We report calculated maximum gap near the Fermi level and distance to the site's neighbours for 13 point defects in crystals that contain lithium. Calculations used PBE in GPAW.

```
crystal	crystal structure	defect	max. gap near the Fermi level (eV)	mean distance to neighbours (Å)
Li2S	Immm	Br-doped, +3.6% biaxial strain in the (110) plane, cell of 24 atoms	2.95	2.753
NaLiC2	Imm2	Mg-doped, cell of 32 atoms	2.90	2.225
Li2Se	antifluorite	Cl-doped, cell of 48 atoms	2.77	2.750
KLiTe	P4/nmm	I-doped, −1% biaxial strain in the (001) plane, cell of 24 atoms	2.12	3.032
BaLi4Se2I2	P4/mmm	12.5% Cl	1.86	2.604
Li5CuCl6	P3m1	Na-doped, cell of 36 atoms	1.74	2.642
Na2LiAlH6	Fm-3m	Pb-doped, cell of 40 atoms	1.49	2.150
NaLi2AgS2	P-4m2	Mg-doped, cell of 24 atoms	1.18	2.612
Li2ZnCdP2	R3m	14.3% Bi	0.97	2.995
LiH	rock salt	Pd-doped, cell of 54 atoms	0.85	1.966
Li3PSe4	I-42m	Pb-doped, cell of 32 atoms	0.81	2.928
Li4Zn4As3P	P-43m	Te-doped, cell of 24 atoms	0.48	2.814
LiBeAs	P4/nmm	Sn-doped, cell of 24 atoms	0.47	2.517
```

The distance to the site's neighbours of I-doped KLiTe, 3.032 Å, is the maximum of the set. The minimum, 1.966 Å, belongs to Pd-doped LiH. Within this table, maximum gap near the Fermi level does not follow distance to the site's neighbours in any evident way. The distance to the site's neighbours averages 2.912 Å over the 3 entries that contain phosphorus and 2.525 Å over all other entries. For I-doped KLiTe and Li2ZnCdP2 with 14.3% Bi, distance to the site's neighbours agrees closely (3.032 Å against 2.995 Å), but maximum gap near the Fermi level does not (2.12 eV against 0.97 eV).